12 crystals that contain scandium. Columns: volume per atom, band gap and density. Values calculated with SCAN, run in VASP.

```
crystal      structure  volume per atom (Å³)  band gap (eV)  density (g/cm³)
Sc3AlC           Pm-3m                 18.26           0.00             3.16
ScGaInN3          P3m1                 11.12           2.03             6.76
ScInO3          Pna2_1                 11.83           3.26             5.83
Sc4Au4Ge3Sn      P-43m                 20.39           0.48             8.85
Sc4Au4GeSn3      P-43m                 21.44           0.39             9.01
Ba2ScNbO6       P4/mmm                 14.14           0.79             5.97
Sc5ZrN6           C2/m                 11.47           0.00             4.83
Sc2SeS            R-3m                 19.03           0.00             4.38
Cs3ScCl6         Fm-3m                 37.02           4.70             2.94
ScAl3N4             Cm                 11.32           4.27             3.34
ScGa3C           Pm-3m                 16.15           0.00             5.47
LuScAl2O6       P2_1/c                 11.02           3.67             5.57
```

Range of volume per atom: from 11.02 Å³ for LuScAl2O6 to 37.02 Å³ for Cs3ScCl6. Volume per atom and band gap show no consistent trend here. 3 crystals contain nitrogen. Their mean volume per atom is 11.30 Å³, against 18.81 Å³ for the rest. Volume per atom is almost the same for ScGaInN3 and ScAl3N4, 11.12 Å³ and 11.32 Å³. Band gap differs clearly: 2.03 eV and 4.27 eV.